Here we look at 8 crystals of space group R3m that contain nitrogen. Their lattice parameter a, Young's modulus and elastic constant C13, as listed below, are results of calculations with MACE-MPA-0+D3(BJ), performed in MACE 0.3.16.

```
crystal	a (Å)	Young's modulus (GPa)	C13 (GPa)
YSc2Al2N5	3.1206	331	96
YSc3AlN5	3.1777	350	95
ZnGeN2	3.1960	193	76
YSc3GaN5	3.2083	312	98
Y2Al2InN5	3.2115	211	100
YSc3InN5	3.2673	307	96
YSc2InN4	3.2931	303	93
ScInN2	3.5075	116	84
```

The Young's modulus ranges from 116 GPa for ScInN2 to 350 GPa for YSc3AlN5. Broadly speaking, the lattice parameter a decreases as the Young's modulus increases in this set, so that a higher Young's modulus generally means a smaller lattice parameter a. Not every crystal fits this picture. For YSc3InN5 the Young's modulus is 307 GPa, which is higher than the 193 GPa of ZnGeN2, but for ZnGeN2 the lattice parameter a is 3.1960 Å, and that of YSc3InN5, 3.2673 Å, is larger.

A word of caution is in order. Calculations like these do not reveal whether all of these crystals can be made, and some are known only on paper.